Please find below the minimum optical phonon frequency, volume per atom and Fermi velocity of 8 crystals that contain germanium, which I calculated with PBE in GPAW.

```
crystal            min. optical phonon at Γ (cm⁻¹)  volume per atom (Å³)  mean Fermi velocity (×10⁵ m/s)
TaSiGe2 (P-4m2)                              16.58                24.031                            3.43
ZnRhIrGe (F-43m)                            141.65                14.074                            3.72
NiRuGe2 (P4/mmm)                             94.25                13.524                            3.95
HfSiGe2 (Pm)                                 34.32                21.483                            4.13
ZrSiGe2 (Amm2)                               68.78                20.998                            4.41
MnCo2Ge (Heusler)                           214.39                11.832                            4.95
AlNi2Ge (Heusler)                           126.72                12.374                            7.11
CuGePF (P4/mmm)                            −195.45                15.251                           10.77
```

The volume per atom and the minimum optical phonon frequency tend to move in opposite directions: crystals with a larger volume per atom mostly show a lower minimum optical phonon frequency. For HfSiGe2 and CuGePF the tendency is reversed. The volume per atom is 21.483 Å³ for HfSiGe2 and 15.251 Å³ for CuGePF, while the minimum optical phonon frequency is 34.32 cm⁻¹ and −195.45 cm⁻¹, so that the minimum optical phonon frequency of HfSiGe2 is higher despite its larger volume per atom. The highest minimum optical phonon frequency belongs to MnCo2Ge (214.39 cm⁻¹), and the lowest minimum optical phonon frequency to CuGePF (−195.45 cm⁻¹).

As a rule, PBE overestimates volumes a little, so the densities it gives are slightly below the measured values. Regarding the phonon frequencies listed in the table, please read any negative entry as an imaginary frequency. Such a mode means the structure, as given, is not stable.